Collected below are the minimum direct gap and density of 12 crystals that contain zirconium, obtained from r2SCAN calculations carried out with GPAW.

| crystal | structure | minimum direct gap (eV) | density (g/cm³) |
|---|---|---|---|
| BaSrZrHfO6 | F-43m | 4.0 | 6.8 |
| ZrTiSn2O6 | Fm-3m | 2.1 | 6.0 |
| ZrSi2GeO8 | C2/m | 3.7 | 5.1 |
| ZrSnSe2S2 | Cm | 0.3 | 4.7 |
| Ba2ZrSnO6 | P4/mmm | 3.3 | 6.7 |
| ZrZnCu2Se4 | I-42m | 1.0 | 5.4 |
| ZrZnCu2Se3S | P1 | 1.4 | 5.2 |
| BaCaZrHfO6 | I-4 | 4.4 | 6.5 |
| ZrSi2C3 | P3m1 | 0.4 | 4.1 |
| ZrHfTiO6 | Imm2 | 2.1 | 7.4 |
| Zr3HfO8 | P-4m2 | 4.8 | 7.2 |
| Zr3Ge3N8 | C2 | 2.0 | 5.6 |

Within this set, ZrHfTiO6 shows the highest density and ZrSi2C3 the lowest. Crystals with a larger minimum direct gap tend to have a higher density as well. A comparison of BaCaZrHfO6 with ZrHfTiO6 runs the other way. With 4.4 eV against 2.1 eV, the minimum direct gap of BaCaZrHfO6 is larger, while its density, 6.5 g/cm³ against 7.4 g/cm³, is lower. The 4 crystals that contain hafnium have a mean density of 7.0 g/cm³, compared with 5.3 g/cm³ for the rest.

Not all of these crystals need exist outside of calculation. Results of this kind leave open whether they can be made.